Crystals with the rock-salt structure compared by formation energy and lattice parameter a

We calculated the formation energy and lattice parameter a of 12 crystals with the rock-salt structure with PBE+D3 in CP2K, and the results are listed below.

| crystal | formation energy (eV/atom) | a (Å) |
|---|---|---|
| BaSe | −2.1031 | 6.6583 |
| KCl | −2.1567 | 6.3870 |
| LaAs | −1.5933 | 6.1538 |
| LuTe | −1.1395 | 6.0127 |
| InAs | −0.0705 | 5.7168 |
| LuSe | −1.6073 | 5.6020 |
| MgS | −1.5415 | 5.1950 |
| SrO | −2.8050 | 5.1674 |
| LiCl | −2.0006 | 5.0938 |
| LuN | −1.9723 | 4.7220 |
| BP | 0.5645 | 4.2853 |
| MgO | −2.7918 | 4.2210 |

In this table, the formation energy and the lattice parameter a show no clear relation to each other. The formation energy ranges from −2.8050 eV/atom for SrO up to 0.5645 eV/atom for BP.